## Computed effective electron mass and effective hole mass of crystals that contain tellurium

We calculated the effective electron mass and effective hole mass of 6 crystals that contain tellurium with LDA in GPAW, and the table collects the results. The structures used here had first been relaxed with PBEsol. The mean atomic mass needs no calculation beyond the formula itself.

```
crystal     structure  mean atomic mass (u)  electron mass (mₑ)  hole mass (mₑ)
Bi4Te3S3           Cm                131.49               0.397            0.43
CdTe         wurtzite                120.00               0.050            0.15
Cd3Te2S         I-4m2                104.08               0.044            0.11
MgZnCd2Te4      P-4m2                103.11               0.085            0.20
Zn3CdTe4        P-43m                102.37               0.068            0.16
Al6TeO12          R-3                 25.34               0.572            1.11
```

The largest effective hole mass belongs to Al6TeO12, at 1.11 mₑ. The smallest belongs to Cd3Te2S, at 0.11 mₑ. Sorted by effective electron mass, the crystals stand in exactly the same order as sorted by effective hole mass.